## Point defects in crystals that contain oxygen and their defect formation energy and maximum shift of a host atom

Listed here are 12 point defects in crystals that contain oxygen with their defect formation energy and maximum shift of a host atom. All values were calculated with PBE in VASP 6.6.1.

```
crystal    crystal structure                                                                  defect  defect formation energy (eV)  max. shift of a host atom (Å)
Sr2TaAlO6              Fm-3m                                     Al-on-Ta antisite, cell of 40 atoms                           4.8                            0.1
NaCuO                 I4/mmm                                       Cu interstitial, cell of 37 atoms                           1.6                            0.1
MgZnO2                  R-3m  Mg vacancy, −1.6% biaxial strain in the (0001) plane, cell of 27 atoms                           6.9                            0.2
ZrHfO4                  Pban                                            Zr vacancy, cell of 23 atoms                          15.9                            0.2
AlGaIn2O6              P-6m2                                     Al-on-In antisite, cell of 30 atoms                          −2.9                            0.2
AlInCu2O4              P-3m1                                     Al-on-In antisite, cell of 32 atoms                          −4.1                            0.2
CdSnO3                   R-3                                             O vacancy, cell of 29 atoms                           3.3                            0.3
Ag5Pb2O6               P-31m                       Pb-on-Ag antisite (6-fold site), cell of 26 atoms                           0.0                            0.4
Ti3NbO8                 P2/m                               O vacancy (site 1 of 4), cell of 23 atoms                           5.2                            0.4
YScTa2O8                  P2                                        O interstitial, cell of 25 atoms                           1.3                            0.5
ZrO2                  rutile                                            Zr vacancy, cell of 23 atoms                          16.5                            0.6
ZrHfGe2O8                I-4                                        O interstitial, cell of 25 atoms                           2.3                            0.6
```

Between defect formation energy and maximum shift of a host atom, the table shows no evident trend. At 16.5 eV, the defect formation energy of the Zr vacancy in ZrO2 is the highest in the table, while the Al-on-In antisite in AlInCu2O4 has the lowest, −4.1 eV.